Calculated ionisation energy and band gap of films with (100) faces

Here are the ionisation energy and band gap I calculated for 9 films with (100) faces, using rSCAN as implemented in GPAW. Before these calculations, the structures were relaxed with PBEsol.

```json
[
  {"crystal": "BaCu2S2(100)", "crystal structure": "I4/mmm", "film": "3.9 Å", "ionisation energy (eV)": 2.222, "band gap (eV)": 0.6},
  {"crystal": "BaLiTeF(100)", "crystal structure": "P4/nmm", "film": "8.9 Å", "ionisation energy (eV)": 4.101, "band gap (eV)": 2.4},
  {"crystal": "SiGe(100)", "crystal structure": "Iba2", "film": "6.8 Å, H-capped", "ionisation energy (eV)": 4.433, "band gap (eV)": 0.8},
  {"crystal": "CuAsS(100)", "crystal structure": "Pnma", "film": "11.3 Å", "ionisation energy (eV)": 4.508, "band gap (eV)": 0.3},
  {"crystal": "Zn3Se2S(100)", "crystal structure": "Cmc2_1", "film": "11.7 Å", "ionisation energy (eV)": 6.247, "band gap (eV)": 2.7},
  {"crystal": "CsSrBr3(100)", "crystal structure": "Pnma", "film": "8.4 Å", "ionisation energy (eV)": 6.895, "band gap (eV)": 4.8},
  {"crystal": "LiSbBr2F2(100)", "crystal structure": "Pmn2_1", "film": "7.8 Å", "ionisation energy (eV)": 7.001, "band gap (eV)": 3.5},
  {"crystal": "AlGaO3(100)", "crystal structure": "C2/m", "film": "11.7 Å", "ionisation energy (eV)": 7.247, "band gap (eV)": 3.9},
  {"crystal": "TiO2(100)", "crystal structure": "P4_2/mnm", "film": "11.5 Å", "ionisation energy (eV)": 8.082, "band gap (eV)": 2.5}
]
```

CsSrBr3(100) comes out with the largest band gap in the table (4.8 eV), and CuAsS(100) with the smallest band gap (0.3 eV). The band gap and the ionisation energy broadly go together here, so that a larger band gap usually comes with a higher ionisation energy. CsSrBr3(100) and TiO2(100) go against the trend. With a band gap of 4.8 eV, CsSrBr3(100) lies above TiO2(100) at 2.5 eV, while its ionisation energy is lower, at 6.895 eV against 8.082 eV.